# Computed band gap and ionisation energy in films with (110) faces

The table lists 12 films with (110) faces with their band gap and ionisation energy, all calculated with HSE06@PBE in GPAW. These values rest on structures relaxed earlier with PBEsol.

```
crystal	crystal structure	film	band gap (eV)	ionisation energy (eV)
SnC(110)	zinc blende	10.7 Å, H-capped	2.5	4.9
SiGe7(110)	C2/m	13.0 Å, H-capped	1.1	4.7
LiAgTe(110)	half-Heusler	11.5 Å	2.0	4.8
HfSiO4(110)	I4_1/amd	9.3 Å	6.3	9.2
Ge2SnPb3Te6(110)	–	10 Å, Ge at the surface	0.6	4.6
CdSe(110)	–	9 Å, Se at the surface	2.2	6.3
SrF2(110)	fluorite	8.2 Å	7.6	8.4
AlAgSe2(110)	I-42d	8.4 Å	2.7	6.5
ZrSnS4(110)	Imma	5.1 Å	2.2	6.6
CsBr(110)	CsCl type	9.0 Å	4.9	6.0
MgSiAs2(110)	I-42d	12.6 Å	1.6	5.7
ZnSe(110)	–	12 Å, Se at the surface	2.7	6.3
```

Sorting by band gap roughly sorts by ionisation energy as well, in the same direction. CsBr(110) and ZrSnS4(110) go the other way. Although the band gap of CsBr(110) is larger (4.9 eV versus 2.2 eV), its ionisation energy of 6.0 eV is lower than the 6.6 eV found for ZrSnS4(110). The band gap is largest for SrF2(110) (7.6 eV) and smallest for Ge2SnPb3Te6(110) (0.6 eV).